**Films with (11-20) faces that contain germanium and their minimum direct gap and surface energy relative to the bulk and H2**

Each row is one of 9 films with (11-20) faces that contain germanium. The columns give the minimum direct gap and surface energy relative to the bulk and H2. These are calculated values (PBEsol, GPAW).

| crystal | crystal structure | film | minimum direct gap (eV) | surface energy against bulk and H2 (J/m²) |
|---|---|---|---|---|
| SiGeSn2(11-20) | P3m1 | 8.4 Å, H-capped | 1.155 | 0.1 |
| Si5Ge(11-20) | P3m1 | 5.8 Å, H-capped | 1.391 | 0.2 |
| Si2Ge(11-20) | P3m1 | 5.8 Å, H-capped | 1.410 | 0.2 |
| Si3Ge(11-20) | P3m1 | 5.8 Å, H-capped | 2.384 | 0.2 |
| Si3GeSn2(11-20) | P3m1 | 6.2 Å, H-capped | 1.400 | 0.2 |
| SiGe(11-20) | R-3m | 7.9 Å, H-capped | 1.110 | 0.2 |
| SiGe2(11-20) | P3m1 | 5.9 Å, H-capped | 1.430 | 0.3 |
| Ge3Sn(11-20) | R3m | 8.3 Å, H-capped | 0.943 | 0.4 |
| Ge(11-20) | P6_3/mmc | 8.0 Å, H-capped | 1.620 | 0.4 |

We find no clear link between surface energy relative to the bulk and H2 and minimum direct gap in this data.